# Table of lattice parameter c, band gap, mean nearest-neighbour distance and density for crystals of space group R3 that contain oxygen

Here are the lattice parameter c, band gap, mean nearest-neighbour distance and density of 10 crystals of space group R3 that contain oxygen, as obtained from PBEsol calculations with GPAW. These results do not establish that all the crystals can be made, and some of them have only been described on paper.

| crystal | c (Å) | band gap (eV) | mean nearest-neighbour distance (Å) | density (g/cm³) |
|---|---|---|---|---|
| CsKGeH6O6 | 11.749 | 3.825 | 1.287 | 3.561 |
| ScAlGa2O6 | 13.582 | 3.813 | 1.939 | 5.113 |
| CsKSnH6O6 | 11.951 | 3.518 | 1.311 | 3.834 |
| AlBi3O6 | 14.514 | 2.177 | 2.061 | 8.871 |
| CsKPbH6O6 | 12.242 | 2.125 | 1.326 | 4.537 |
| Al2GeSnO6 | 13.657 | 1.353 | 1.943 | 5.506 |
| TiRuBi2O6 | 12.572 | 0.308 | 2.058 | 9.288 |
| Zr2CoNiO6 | 13.743 | 0.288 | 2.031 | 5.886 |
| Ru2BiAsO6 | 12.649 | 0.000 | 2.033 | 8.380 |
| MnRu2BiO6 | 14.124 | 0.000 | 2.004 | 8.280 |

There is a tendency for the mean nearest-neighbour distance to be larger where the density is higher. Compare TiRuBi2O6 with AlBi3O6: at 9.288 g/cm³ against 8.871 g/cm³, the density of TiRuBi2O6 is higher, while its mean nearest-neighbour distance of 2.058 Å is smaller than the 2.061 Å of AlBi3O6. Split the table into the 4 crystals that contain bismuth and the others: the mean density is 8.705 g/cm³ for the first group and 4.740 g/cm³ for the second. The density ranges from 3.561 g/cm³ for CsKGeH6O6 up to 9.288 g/cm³ for TiRuBi2O6.